Table of lattice parameter a, density and maximum zone-centre phonon frequency without LO shift for crystals with the antifluorite structure that contain tin

Each row gives the lattice parameter a, density and maximum zone-centre phonon frequency without LO shift of one of 6 crystals with the antifluorite structure that contain tin, as calculated with PBEsol in VASP 6.6.1.

| crystal | a (Å) | density (g/cm³) | max. phonon at Γ, no LO shift (cm⁻¹) |
|---|---|---|---|
| Ag2Sn | 6.41 | 8.440 | 154.56 |
| Sn2Pb | 7.32 | 7.515 | 94.84 |
| In2Sn | 7.11 | 6.446 | 106.00 |
| Ge2Sn | 6.67 | 5.909 | 141.66 |
| Mg2Sn | 6.74 | 3.627 | 216.74 |
| Li2Sn | 6.47 | 3.250 | 284.01 |

As a rule, a larger lattice parameter a goes with a lower maximum zone-centre phonon frequency without LO shift, though not in every case. Mg2Sn and Ag2Sn do not fit. The lattice parameter a is larger for Mg2Sn (6.74 Å against 6.41 Å), while the maximum zone-centre phonon frequency without LO shift of Mg2Sn is higher (216.74 cm⁻¹ against 154.56 cm⁻¹).